What follows is a table of 16 films that contain nitrogen together with their band gap, electron affinity and ionisation energy. The values are not measured but calculated, using HSE06@PBE as implemented in GPAW. The crystal structures used here had been relaxed beforehand with PBE.

```
crystal,crystal structure,film,band gap (eV),electron affinity (eV),ionisation energy (eV)
LiSiNO(100),Pca2_1,7.9 Å,4.9,2.04,7.0
LiZnN(110),half-Heusler,7.0 Å,1.5,2.33,3.8
NaGe2N3(110),Cmc2_1,10.1 Å,3.1,2.44,5.6
GaAl3N4(010),Cm,6.3 Å,3.7,3.02,6.7
Li2Zn3InN3(110),–,"10 Å, In at the surface",1.7,3.19,4.9
MgGeN2(100),Pna2_1,11.1 Å,2.5,3.25,5.7
GeSnN2(010),Ima2,3.9 Å,1.9,3.62,5.5
Al2Ga2PN3(110),Fmm2,7.2 Å,1.2,3.68,4.9
Al2InN3(11-20),P3m1,8.1 Å,2.1,3.90,6.0
SiGeN2O(010),Cc,5.7 Å,3.3,3.97,7.2
GaN(110),zinc blende,6.4 Å,2.6,4.03,6.6
Ga3InN4(010),Cm,6.6 Å,2.2,4.23,6.4
In2AsN(10-10),–,"8 Å, N at the surface",0.6,4.56,5.1
GaInN2(110),I-42d,5.1 Å,1.5,4.57,6.1
Ge2SiN4(010),P2_1/m,7.6 Å,2.1,4.62,6.7
AlIn5N6(10-10),P31m,15.8 Å,1.2,4.78,6.0
```

Of the crystals listed, LiSiNO(100) has the largest band gap, 4.9 eV, and In2AsN(10-10) the smallest, at 0.6 eV. A tendency can be seen between the two properties, in that a higher ionisation energy usually comes with a larger band gap. The tendency does not hold everywhere. Compared with NaGe2N3(110), Ge2SiN4(010) has the higher ionisation energy (6.7 eV against 5.6 eV) but a band gap that is smaller, 2.1 eV against 3.1 eV. The tendency is broken as well by AlIn5N6(10-10) and Li2Zn3InN3(110). Of the two, AlIn5N6(10-10) has the higher ionisation energy (6.0 eV against 4.9 eV), whereas its band gap is smaller: 1.2 eV for AlIn5N6(10-10) and 1.7 eV for Li2Zn3InN3(110).